This table collects calculated change in volume per atom, substitution energy and distance to the site's neighbours for 9 point defects in crystals that contain indium. All values come from rVV10 calculations carried out in the unnamed plane-wave code.

| crystal | crystal structure | defect | change in volume (%) | substitution energy (eV) | mean distance to neighbours (Å) |
|---|---|---|---|---|---|
| InBi3Se6 | Cm | Ge-doped, cell of 30 atoms | −1.4 | 0.728 | 2.9166 |
| ScInTe3 | Cmc2_1 | Mn-doped, cell of 30 atoms | −1.4 | 3.098 | 2.8872 |
| Zn3In2Te6 | P3m1 | Hg-doped, cell of 33 atoms | −0.3 | 0.464 | 2.8755 |
| InSe | R3m | Y-doped, cell of 28 atoms | 0.8 | −1.862 | 2.8497 |
| In2Te3 | R-3m | Re-doped, cell of 35 atoms | −0.2 | 1.484 | 2.7401 |
| InSbS | C2/m | Se-doped, cell of 36 atoms | 0.5 | 0.269 | 2.7364 |
| GaIn3Se3S | P3m1 | Ge-doped, cell of 32 atoms | 0.6 | 1.192 | 2.6674 |
| In2SeS | R3m | As-doped, cell of 32 atoms | 0.7 | 1.653 | 2.6361 |
| Zn2In2S5 | R3m | Br-doped, cell of 36 atoms | 2.2 | 0.281 | 2.4672 |

In this table the largest distance to the site's neighbours belongs to Ge-doped InBi3Se6 (2.9166 Å) and the smallest to Br-doped Zn2In2S5 (2.4672 Å). There is a general tendency for the change in volume per atom to be smaller in crystals with a larger distance to the site's neighbours.

The tendency does not hold for Y-doped InSe and Se-doped InSbS. With a distance to the site's neighbours of 2.8497 Å, Y-doped InSe exceeds Se-doped InSbS (2.7364 Å), while its change in volume per atom of 0.8 % is larger than the 0.5 % of Se-doped InSbS. A mean distance to the site's neighbours of 2.6268 Å is found for the 4 crystals that contain sulfur, and one of 2.8538 Å for the remainder. All defects are taken as neutral, with energies referred to exchange of atoms with the pure elements.